### Crystals that contain sulfur: formation energy and mean nearest-neighbour distance

For 11 crystals that contain sulfur, the formation energy and mean nearest-neighbour distance below were calculated with LDA in GPAW.

| crystal | structure | formation energy (eV/atom) | mean nearest-neighbour distance (Å) |
|---|---|---|---|
| BS | R-3m | −0.5224 | 1.8061 |
| GaGeBiS4 | I-4m2 | −0.3449 | 2.5506 |
| Hf3Se2S4 | P-3m1 | −1.5798 | 2.5381 |
| Ta3PbS6 | P6_3/mcm | −1.2317 | 2.4830 |
| MoTeS | P6_3mc | −0.6664 | 2.4900 |
| HgSnS2 | P-4m2 | −0.1916 | 2.5864 |
| Mg8SeS7 | P3m1 | −1.4808 | 2.4270 |
| NbSeS | P6_3mc | −1.0749 | 2.4817 |
| Ba2SnS3 | P-3m1 | −1.6099 | 3.0302 |
| K2TaNbS6 | P4/mmm | −1.1467 | 2.5784 |
| Cu8SeS7 | P3m1 | −0.2731 | 2.2024 |

Here the formation energy does not follow the mean nearest-neighbour distance in any clear pattern. Hf3Se2S4 and MoTeS nearly match in mean nearest-neighbour distance (2.5381 Å, 2.4900 Å). In formation energy they clearly do not (−1.5798 eV/atom, −0.6664 eV/atom).